### Calculated elastic constant C11, elastic constant C33 and lattice parameter a for crystals of space group I4/m that contain sulfur

Below you'll find elastic constant C11, elastic constant C33 and lattice parameter a of 6 crystals of space group I4/m that contain sulfur, as calculated with PET-OMat-S in UPET.

\begin{tabular}{lrrr}
\hline
crystal & C11 (GPa) & C33 (GPa) & a (Å) \\
\hline
Hf5S4 & 153 & 189.70 & 10.07 \\
Sr2CdMoS6 & 86 & 90.12 & 6.45 \\
Nb5S4 & 215 & 253.26 & 9.67 \\
In6Te2SeS12 & 37 & 70.67 & 7.53 \\
Ag4TeS5 & 68 & 130.68 & 8.59 \\
In6TeSe2S12 & 39 & 73.93 & 7.41 \\
\hline
\end{tabular}

In general, a higher elastic constant C33 comes with a larger lattice parameter a in this table. Not every crystal follows the trend. For Sr2CdMoS6 the elastic constant C33 is 90.12 GPa, higher than the 70.67 GPa of In6Te2SeS12, and still its lattice parameter a (6.45 Å) is smaller than that of In6Te2SeS12 (7.53 Å). Of all entries, Hf5S4 shows the largest lattice parameter a, 10.07 Å, and Sr2CdMoS6 the smallest, 6.45 Å.